The elastic constant C11 and c-axis product of resistivity and mean free path shown here for 13 crystals that contain titanium come from PBEsol calculations run in the unnamed plane-wave code.

| crystal | C11 (GPa) | c-axis product of resistivity and mean free path (×10⁻¹⁶ Ω m²) |
|---|---|---|
| TiNb3 (P4/mmm) | 225 | 5.3 |
| HfTiN2 (P4/mmm) | 518 | 6.2 |
| Ti3Mo2 (R-3m) | 242 | 6.7 |
| TiTa2Ru3 (P-3m1) | 344 | 7.2 |
| Ti2CuRu (P4/mmm) | 286 | 7.9 |
| TiTaB2 (P4/mmm) | 398 | 9.0 |
| TiAl (NiAs type) | 139 | 11.4 |
| Ti2NiW (P4/mmm) | 257 | 13.5 |
| Ti2AlMo (P4/mmm) | 241 | 15.9 |
| TiTaIr2 (P4/mmm) | 463 | 15.9 |
| HfTi2C3 (P-3m1) | 498 | 21.7 |
| TiAlCoPt (P4mm) | 210 | 32.7 |
| Ti2AlCu (P3m1) | 169 | 53.6 |

Elastic constant C11 shows no clear dependence on c-axis product of resistivity and mean free path here. The 4 crystals that contain aluminium have a mean c-axis product of resistivity and mean free path of 28.4 ×10⁻¹⁶ Ω m², the others one of 10.4 ×10⁻¹⁶ Ω m².